## Calculated density of states near the Fermi level and change in volume per atom of point defects in crystals that contain niobium

For 10 point defects in crystals that contain niobium, the density of states near the Fermi level and change in volume per atom were calculated with HSE06 using the unnamed plane-wave code. The results are given in the table below.

```json
[
  {"crystal": "Nb2Si3C5", "crystal structure": "P3m1", "defect": "16.7% Sb", "DOS within 0.4 eV of the Fermi level (states/eV per atom)": 0.22, "change in volume (%)": 13.1},
  {"crystal": "NbB2", "crystal structure": "P6/mmm", "defect": "6.25% Al", "DOS within 0.4 eV of the Fermi level (states/eV per atom)": 0.27, "change in volume (%)": 4.7},
  {"crystal": "Nb2AlC", "crystal structure": "P6_3/mmc", "defect": "25% Sn", "DOS within 0.4 eV of the Fermi level (states/eV per atom)": 0.33, "change in volume (%)": 2.2},
  {"crystal": "Nb4Al3", "crystal structure": "P6/mmm", "defect": "Sn-doped, cell of 28 atoms", "DOS within 0.4 eV of the Fermi level (states/eV per atom)": 0.63, "change in volume (%)": 1.2},
  {"crystal": "NbS", "crystal structure": "NiAs type", "defect": "Cl-doped, cell of 36 atoms", "DOS within 0.4 eV of the Fermi level (states/eV per atom)": 0.51, "change in volume (%)": 0.7},
  {"crystal": "Nb2AlMo2C3", "crystal structure": "P6_3/mmc", "defect": "25% W", "DOS within 0.4 eV of the Fermi level (states/eV per atom)": 0.36, "change in volume (%)": 0.1},
  {"crystal": "NbAl3", "crystal structure": "I4/mmm", "defect": "Ni-doped, cell of 36 atoms", "DOS within 0.4 eV of the Fermi level (states/eV per atom)": 0.28, "change in volume (%)": -0.5},
  {"crystal": "Nb3Pt", "crystal structure": "Pm-3n", "defect": "Ni-doped, cell of 32 atoms", "DOS within 0.4 eV of the Fermi level (states/eV per atom)": 0.84, "change in volume (%)": -0.7},
  {"crystal": "Nb2Ni", "crystal structure": "I4/mcm", "defect": "Mo-doped, cell of 24 atoms", "DOS within 0.4 eV of the Fermi level (states/eV per atom)": 0.77, "change in volume (%)": -0.7},
  {"crystal": "Nb3Au2", "crystal structure": "I4/mmm", "defect": "V-doped, cell of 25 atoms", "DOS within 0.4 eV of the Fermi level (states/eV per atom)": 0.51, "change in volume (%)": -1.0}
]
```

The change in volume per atom was largest for Nb2Si3C5 with 16.7% Sb (13.1 %) and smallest for V-doped Nb3Au2 (-1.0 %). In most cases, a higher density of states near the Fermi level was accompanied by a smaller change in volume per atom. The trend was broken by Sn-doped Nb4Al3 and Ni-doped NbAl3: although the density of states near the Fermi level was higher for Sn-doped Nb4Al3 (0.63 states/eV per atom) than for Ni-doped NbAl3 (0.28 states/eV per atom), the change in volume per atom of Sn-doped Nb4Al3 was larger, at 1.2 % against -0.5 %.